### Calculated minimum direct gaps of crystals that contain gold

Below are the minimum direct gaps of 7 crystals that contain gold. The values are results of PBEsol0 calculations carried out with the unnamed code. All structures used here had previously been relaxed with PBE. The column of mean atomic mass is derived from the formula of each crystal rather than calculated.

| crystal | structure | minimum direct gap (eV) | mean atomic mass (u) |
|---|---|---|---|
| NaAu7O4 | C2/m | 2.346 | 122 |
| LiAu7O4 | C2/m | 2.108 | 121 |
| AuReO4 | I4_1/a | 3.673 | 75 |
| YAuS2 | P3m1 | 1.444 | 87 |
| RbAu | CsCl type | 2.646 | 141 |
| TlAu7O4 | C2/m | 2.532 | 137 |
| CsAu | CsCl type | 2.592 | 165 |

A clear trend of the mean atomic mass with the minimum direct gap is not found for these crystals. AuReO4 has the largest minimum direct gap (3.673 eV) and YAuS2 the smallest (1.444 eV).